## Computed band gaps for a set of crystals that contain sodium

The band gaps given here for 16 crystals that contain sodium were obtained by calculation, with WC as the method and GPAW as the code. The geometries entering the workflow had already been relaxed using PBEsol, not the method of the property calculations. The mean atomic mass is not a calculated result. It follows directly from the chemical formula.

```
crystal	structure	mean atomic mass (u)	band gap (eV)
Na3Bi	P6_3/mmc	69.49	0.000
NaLiLa2Hf4O12	P1	60.68	3.754
NaLuPd6O8	Pm-3	60.28	0.000
NaZnAs	P4/nmm	54.43	0.427
NaScPd6O8	Pm-3	52.15	0.000
Na3SbAs2Cl2	Fmm2	51.43	0.000
NaLiLa2Sn4O12	Pm	48.73	2.281
NaLiFe2As2	P4mm	48.58	0.000
Cs2NaFeF6	Fm-3m	45.86	1.561
NaLaZr2O6	Cm	44.03	3.409
NaLiLa2Ti4O12	P1	34.56	2.301
NaMg14Ta	P-6m2	34.01	0.000
NaNbO3	Cmcm	32.78	1.789
NaNiF3	Cmcm	27.74	1.401
NaMg14V	P-6m2	25.89	0.000
NaLi2S3	Amm2	22.18	0.168
```

The 4 crystals that contain lanthanum have a mean band gap of 2.936 eV, while the remaining crystals average 0.446 eV. The band gap gives little indication of the mean atomic mass here, since the two do not follow each other in any clear way.